Using LDA in CP2K, we calculated the formation energy, density and volume per atom of 9 crystals that contain sulfur, and the results are collected in the table below. Mean atomic masses come straight from the formulae rather than from the calculations. Measured volumes are usually slightly larger than those from LDA, which means its densities are slightly high.

```
crystal   structure  formation energy (eV/atom)  mean atomic mass (u)  density (g/cm³)  volume per atom (Å³)
Pb3SeS2       P-3m1                      −0.580                127.45              8.4                 25.33
Zr3Te2S         R32                      −1.204                 93.49              7.4                 21.11
PbTe3S           Cm                      −0.065                124.41              6.8                 30.23
GaSbTe2S        R3m                      −0.233                 95.75              6.2                 25.82
CdBiS2Cl       Pnma                      −0.745                 84.19              6.1                 22.80
AgGaS2         P3m1                      −0.507                 60.43              5.6                 17.96
Ge2SeS       Pmc2_1                      −0.258                 64.07              5.2                 20.32
In2CuS4      spinel                      −0.578                 60.20              5.0                 19.94
Zn2SeS           Cm                      −0.801                 60.45              5.0                 20.22
```

PbTe3S has the largest volume per atom in the table, 30.23 Å³, and AgGaS2 the smallest volume per atom, 17.96 Å³. As a loose trend, the volume per atom is larger in those crystals whose mean atomic mass is higher. The trend is not without exceptions. The mean atomic mass of Pb3SeS2 is higher than that of PbTe3S, 127.45 u compared with 124.41 u, but the volume per atom of Pb3SeS2 is smaller: 25.33 Å³ against 30.23 Å³. The 3 crystals that contain tellurium have a mean volume per atom of 25.72 Å³, against 21.09 Å³ for the rest.